PBEsol calculations in VASP supplied the formation energy, density and volume per atom of the 10 crystals of space group P-6m2 in the following table. Mean atomic masses were obtained from the formulae rather than computed.

```
crystal,mean atomic mass (u),formation energy (eV/atom),density (g/cm³),volume per atom (Å³)
ScAlCu2O4,33,-2.23,4.842,11.276
Ti2BrN,47,-1.02,5.977,13.172
Sc2InP3,50,-0.87,4.265,19.316
SrAlGa,61,-0.37,3.921,26.022
La2Sc2Si3,65,-0.32,3.817,28.090
HfGaP2F,66,-0.98,5.874,18.610
Hf2NbMoN4,75,-1.34,11.682,10.694
In3Ni6Cu2Ag,78,0.10,8.440,15.273
Ru4SiGe,84,-0.05,10.448,13.377
ZrHf7N8,91,-1.95,13.234,11.393
```

The density and the volume per atom broadly run against each other: crystals whose density is higher mostly have a smaller volume per atom. In3Ni6Cu2Ag and ScAlCu2O4 do not fit the pattern. With 8.440 g/cm³, In3Ni6Cu2Ag has a higher density than ScAlCu2O4 with 4.842 g/cm³, yet the volume per atom of In3Ni6Cu2Ag (15.273 Å³) is larger than that of ScAlCu2O4 (11.276 Å³).

The greater density of In3Ni6Cu2Ag compared with ScAlCu2O4, despite its larger volume per atom, is explained by the mean atomic mass: 78 u for In3Ni6Cu2Ag against 33 u for ScAlCu2O4. The largest volume per atom belongs to La2Sc2Si3 (28.090 Å³) and the smallest to Hf2NbMoN4 (10.694 Å³). Averaged over the 3 crystals that contain nitrogen, the volume per atom is 11.753 Å³, against 18.852 Å³ for the others.